The table below lists the band gaps of 9 crystals of two elements, calculated with HSE06@PBE in GPAW 26.7.0. We did not relax the structures again. They had been relaxed earlier with PBE. The mean atomic mass in the table was taken from the formula, not calculated.

| crystal | mean atomic mass (u) | band gap (eV) |
|---|---|---|
| LiC (Immm) | 9.5 | 4.7 |
| BN (wurtzite) | 12.4 | 6.6 |
| CO2 (P4_12_12) | 14.7 | 9.0 |
| SiO2 (P4_32_12) | 20.0 | 7.3 |
| Si9Ge (Cm) | 32.5 | 1.1 |
| Si2Ge (Imm2) | 42.9 | 1.1 |
| BaC2 (C2/c) | 53.8 | 3.3 |
| GaAs (R-3m) | 72.3 | 0.7 |
| SnSe2 (I-42d) | 92.2 | 2.1 |

The band gap was largest for CO2 (9.0 eV) and smallest for GaAs (0.7 eV). On the whole, the mean atomic mass tended to be lower where the band gap was larger. An exception to this was found in CO2 compared with LiC: 9.0 eV against 4.7 eV for the band gap, which is larger for CO2, but 14.7 u against 9.5 u for the mean atomic mass, which is higher for CO2. BaC2 and Si9Ge also went against the trend: BaC2 had the larger band gap (3.3 eV against 1.1 eV), yet its mean atomic mass was higher than that of Si9Ge (53.8 u against 32.5 u).